This page gives calculated mean nearest-neighbour distance and minimum optical phonon frequency for 7 crystals of two elements. The calculations were done in VASP 6.6.1 at the r2SCAN+D3(BJ) level. The mean atomic mass is not a calculated result. It follows directly from the formula.

```
crystal	structure	mean nearest-neighbour distance (Å)	min. optical phonon at Γ (cm⁻¹)	mean atomic mass (u)
V2O5	P2_1/m	1.70	106	26
MoO2	R3m	2.03	479	43
NiSe2	CdI2 type	2.38	132	72
InSe	R3m	2.64	40	97
SnI4	P-43m	2.68	40	125
BiSb7	R3m	2.93	41	133
PbI4	P-43m	2.80	39	143
```

MoO2 comes out with the highest minimum optical phonon frequency, at 479 cm⁻¹, while PbI4 has the lowest minimum optical phonon frequency, at 39 cm⁻¹. There is a rough trend that the minimum optical phonon frequency is lower where the mean atomic mass is higher. BiSb7 and InSe go the other way. Although the mean atomic mass of BiSb7 (133 u) is higher than that of InSe (97 u), the minimum optical phonon frequency of BiSb7 (41 cm⁻¹) is higher than that of InSe (40 cm⁻¹).